Each row of the table is one of 13 point defects in crystals that contain silicon, and the columns give its density of states near the Fermi level and defect formation energy. The numbers were calculated in VASP with PBEsol.

```
crystal      crystal structure                                                             defect  DOS within 0.4 eV of the Fermi level (states/eV per atom)  defect formation energy (eV)
MoSiC2                   P-4m2                                Si-on-Mo antisite, cell of 32 atoms                                                      0.599                        -1.669
TiTaSi4                   F222                                Ti-on-Ta antisite, cell of 36 atoms                                                      0.274                        -0.366
NiPt3Si4                    Pm                                  Ni interstitial, cell of 33 atoms                                                      0.269                         0.249
SiPb3C2                      –                         Pb-on-Si antisite, sheet, cell of 24 atoms                                                      0.298                         1.267
YPt2Si2                 P4/nmm                  Si-on-Pt antisite (4-fold site), cell of 30 atoms                                                      0.364                         1.284
PdPt7Si7Ge                  Pm                         Pt vacancy (site 5 of 7), cell of 31 atoms                                                      0.252                         1.770
Ti2NiPtSi2              Pmn2_1  Ni-on-Si antisite (next to 1 Ni, 3 Pt and 5 Ti), cell of 24 atoms                                                      0.653                         2.221
PtIrSiGe                Pmc2_1                                   N interstitial, cell of 33 atoms                                                      0.204                         2.468
SrSi2                     R-3m                                       Si vacancy, cell of 35 atoms                                                      0.320                         2.576
PdPt3Si2Ge2                 Pm                                Ge-on-Pd antisite, cell of 32 atoms                                                      0.307                         2.772
MnNi2Si                Heusler                                       Si vacancy, cell of 31 atoms                                                      0.689                         3.038
TaSi4C5                    R3m                   Si-on-C antisite (site 5 of 5), cell of 40 atoms                                                      0.251                         3.324
Hf2PtIrSi2              Pmc2_1                                  Si interstitial, cell of 25 atoms                                                      0.332                         4.079
```

In this table the defect formation energy and the density of states near the Fermi level show no clear relation. Of the crystals listed, the Si interstitial in Hf2PtIrSi2 has the highest defect formation energy (4.079 eV) and the Si-on-Mo antisite in MoSiC2 the lowest (-1.669 eV). Defect energies in this set are for neutral defects, with atoms exchanged with the pure elements.